The table lists distance to the site's neighbours and maximum gap near the Fermi level for 7 point defects in crystals that contain oxygen, calculated with PBEsol in VASP.

| crystal | crystal structure | defect | mean distance to neighbours (Å) | max. gap near the Fermi level (eV) |
|---|---|---|---|---|
| MgZnCdO3 | Cm | 25% Ag | 2.1821 | 0.4 |
| Si3Bi2O9 | P6_3/m | Hf-doped, cell of 28 atoms | 2.0471 | 2.3 |
| Ta2O5 | Cmmm | W-doped, cell of 28 atoms | 1.9459 | 1.9 |
| CaWO4 | I4_1/a | S-doped, cell of 24 atoms | 2.2069 | 2.8 |
| CeO2 | fluorite | N-doped, cell of 24 atoms | 2.3478 | 1.5 |
| ZnAl2O4 | Cmcm | Cu-doped, cell of 42 atoms | 2.1644 | 2.3 |
| BaTiO3 | R3m | 25% In | 2.1506 | 2.9 |

The maximum gap near the Fermi level is largest for BaTiO3 with 25% In (2.9 eV) and smallest for MgZnCdO3 with 25% Ag (0.4 eV). No clear relation between distance to the site's neighbours and maximum gap near the Fermi level is seen in this table.